Values of formation energy and mean nearest-neighbour distance in crystals that contain aluminium

The table lists the formation energy and mean nearest-neighbour distance of 10 crystals that contain aluminium. All values come from calculations with r2SCAN in the unnamed plane-wave code.

| crystal | structure | formation energy (eV/atom) | mean nearest-neighbour distance (Å) |
|---|---|---|---|
| Sc3Al3Ga2B4N12 | P3 | -1.0109 | 1.727 |
| Th2Al5Pt | Amm2 | -0.6445 | 2.778 |
| Al4RuOs | P2_1/c | -0.5889 | 2.566 |
| ScAl3C3 | P6_3/mmc | -0.5472 | 2.061 |
| Al5GaSb2As4 | Cm | -0.4711 | 2.490 |
| Al8CoNi3 | Pm-3m | -0.3888 | 2.426 |
| TaAl6W | Cmmm | -0.2548 | 2.695 |
| GaAlSb2 | I-42d | -0.2490 | 2.662 |
| AlB5As2P4 | Cm | -0.2375 | 2.021 |
| Al2CuRh | P3m1 | -0.2306 | 2.506 |

Th2Al5Pt shows the largest mean nearest-neighbour distance in the table, at 2.778 Å, while Sc3Al3Ga2B4N12 shows the smallest mean nearest-neighbour distance, at 1.727 Å. The table reveals no clear link between the formation energy and the mean nearest-neighbour distance.